## Density of states near the Fermi level and Fermi velocity for a set of crystals that contain nickel

For 13 crystals that contain nickel, the density of states near the Fermi level and Fermi velocity were calculated with r2SCAN+rVV10 using VASP and are given below. The structures used had been relaxed beforehand with PBEsol. The mean atomic mass follows from the composition and is therefore not a calculated result.

| crystal | structure | mean atomic mass (u) | DOS within 0.2 eV of the Fermi level (states/eV per atom) | mean Fermi velocity (×10⁵ m/s) |
|---|---|---|---|---|
| Ni2PdPt | R-3m | 105 | 0.63 | 4.9 |
| In2Ni | CdI2 type | 96 | 0.57 | 6.3 |
| Fe2NiPt | Cmmm | 91 | 0.58 | 4.9 |
| InNiCuSn | F-43m | 89 | 0.48 | 7.3 |
| MnNi2Sb | Heusler | 74 | 0.48 | 5.0 |
| NiAs | NiAs type | 67 | 0.47 | 6.4 |
| AlNiCuRu | P4mm | 63 | 0.92 | 3.1 |
| FeNi | CsCl type | 57 | 1.25 | 3.2 |
| Al2NiRu | P4/mmm | 53 | 0.21 | 6.7 |
| TiNi | P2_1/m | 53 | 0.57 | 2.6 |
| AlCo2Ni | Pmmm | 51 | 0.80 | 2.7 |
| Al2CoNi | P4/mmm | 43 | 0.53 | 3.9 |
| AlNi | CsCl type | 43 | 0.40 | 7.5 |

In most cases, the Fermi velocity is lower where the density of states near the Fermi level is higher. An exception is formed by FeNi and TiNi: FeNi has the higher density of states near the Fermi level (1.25 states/eV per atom against 0.57 states/eV per atom), yet its Fermi velocity is higher (3.2 ×10⁵ m/s against 2.6 ×10⁵ m/s).